Table of lattice parameter a and density: crystals of space group P-3m1 that contain germanium

Using CP2K at the PBE level, I obtained the lattice parameter a and density of 7 crystals of space group P-3m1 that contain germanium, as listed below. The column of mean atomic mass needs no calculation, since the formula determines it.

| crystal | a (Å) | density (g/cm³) | mean atomic mass (u) |
|---|---|---|---|
| SiGe5 | 4.05 | 4.61 | 65 |
| Ge3SnSb4 | 4.10 | 6.42 | 103 |
| CaAl2Ge2 | 4.21 | 3.60 | 48 |
| SrAl2Ge2 | 4.28 | 3.99 | 57 |
| GeSn2Te3 | 4.44 | 6.13 | 115 |
| SiGeO4 | 5.45 | 2.37 | 27 |
| TiGeO4 | 5.79 | 2.20 | 31 |

Crystals with a larger lattice parameter a mostly have a lower density. One counterexample is GeSn2Te3 compared with CaAl2Ge2. Its lattice parameter a is larger (4.44 Å versus 4.21 Å), while its density is higher (6.13 g/cm³ versus 3.60 g/cm³).